### Crystals that contain gold: calculated Fermi velocity and density of states near the Fermi level

This memo covers 9 crystals that contain gold. Their Fermi velocity and density of states near the Fermi level come from PBEsol calculations run in VASP 6.6.1 and are given in the table that follows.

```
crystal,structure,mean Fermi velocity (×10⁵ m/s),DOS within 0.2 eV of the Fermi level (states/eV per atom)
InAu3,Fm-3m,13.4,0.282
Cu2AuSn,P4/mmm,10.5,0.303
Ag2AuSb,P-3m1,9.9,0.325
Cd2Au,antifluorite,11.3,0.392
MnAlAu2,Heusler,7.9,0.398
ScAlAu2,Heusler,7.0,0.446
AuBr,rock salt,5.0,0.475
Ni2AuSi,Heusler,6.6,0.507
AgAuO2,P-3m1,2.7,0.594
```

The table shows an inverse tendency between density of states near the Fermi level and Fermi velocity. A higher density of states near the Fermi level mostly comes with a lower Fermi velocity. Cd2Au and Cu2AuSn go against this tendency. The density of states near the Fermi level of Cd2Au (0.392 states/eV per atom) is higher than that of Cu2AuSn (0.303 states/eV per atom), yet its Fermi velocity (11.3 ×10⁵ m/s) is higher than the Fermi velocity of Cu2AuSn (10.5 ×10⁵ m/s). Of the crystals listed, AgAuO2 has the highest density of states near the Fermi level (0.594 states/eV per atom) and InAu3 has the lowest density of states near the Fermi level (0.282 states/eV per atom).